We calculated the shear modulus, lattice parameter a and bulk modulus of 6 crystals with the Heusler structure with r2SCAN in GPAW and give the results in the table.

```
crystal  shear modulus (GPa)  a (Å)  bulk modulus (GPa)
LiGa2Au                   14  6.327                81.0
Ca2LiTl                   22  7.688                29.2
Mg2MnIn                   18  6.868                49.4
LiIr2Si                  136  5.788               247.8
Ca2LiIn                   22  7.716                29.6
Ca2LiGa                   24  7.492                30.6
```

- As a tendency, the crystals with the higher bulk moduli are those with the smaller lattice parameters a, with some exceptions.
- Ca2LiIn and Ca2LiTl go the other way. Although the bulk modulus of Ca2LiIn is higher (29.6 GPa versus 29.2 GPa), its lattice parameter a of 7.716 Å is larger than the 7.688 Å found for Ca2LiTl.
- The largest lattice parameter a in the set belongs to Ca2LiIn at 7.716 Å, the smallest to LiIr2Si at 5.788 Å.
- Replacing one element by the next heavier one of its group changes the lattice parameter a in both directions: Ca2LiGa 7.492 Å, Ca2LiIn 7.716 Å, Ca2LiTl 7.688 Å.